This table lists the density, effective electron mass, band gap and formation energy of 17 crystals that contain oxygen, which I calculated with PBEsol in the unnamed plane-wave code.

| crystal | density (g/cm³) | electron mass (mₑ) | band gap (eV) | formation energy (eV/atom) |
|---|---|---|---|---|
| K7LiO4 (P-43m) | 2.4 | 0.4 | 1.87 | -1.054 |
| MgZn2Cd2O5 (Cm) | 5.7 | 0.1 | 0.44 | -1.503 |
| LiWBiO6 (Imma) | 5.8 | 0.8 | 1.43 | -1.580 |
| Al2InCu3O6 (C2/m) | 5.7 | 0.6 | 1.33 | -1.756 |
| Al2Cd3SnO8 (Cm) | 6.2 | 0.2 | 0.88 | -1.862 |
| Ba2SnPbO6 (I4/m) | 7.8 | 0.3 | 0.38 | -2.035 |
| HfZn4SiO8 (I-4) | 5.7 | 0.3 | 2.43 | -2.096 |
| NbInO4 (P-4m2) | 6.7 | 0.7 | 2.01 | -2.203 |
| MgHfIn2O6 (P-3m1) | 7.0 | 0.3 | 1.46 | -2.241 |
| SrAlGaGe2O8 (P3) | 3.9 | 0.4 | 3.32 | -2.263 |
| LaTaGe2O8 (I-4m2) | 6.5 | 0.4 | 3.00 | -2.344 |
| HfSnO4 (Pmma) | 4.9 | 0.8 | 2.89 | -2.418 |
| HfTiPb2O6 (R3m) | 9.3 | 1.2 | 2.59 | -2.467 |
| Sc3ZnGaCdO8 (R3m) | 5.1 | 0.3 | 2.67 | -2.623 |
| Al3InO6 (R3) | 5.1 | 0.4 | 3.65 | -2.681 |
| YSc2GaSiO8 (Cm) | 4.4 | 0.6 | 3.27 | -2.919 |
| LaYSc2O6 (P4/mmm) | 5.4 | 0.6 | 2.53 | -3.284 |

Crystals with a larger band gap mostly have a lower formation energy. Against this tendency, the formation energy of SrAlGaGe2O8 (-2.263 eV/atom) is higher than that of LaYSc2O6 (-3.284 eV/atom), although SrAlGaGe2O8 has a larger band gap (3.32 eV against 2.53 eV). The tendency likewise fails for K7LiO4 against Ba2SnPbO6. The band gap is larger for K7LiO4 (1.87 eV) than for Ba2SnPbO6 (0.38 eV), while the formation energy is higher for K7LiO4 (-1.054 eV/atom) than for Ba2SnPbO6 (-2.035 eV/atom). Of all the crystals here, Al3InO6 has the largest band gap (3.65 eV) and Ba2SnPbO6 the smallest band gap (0.38 eV).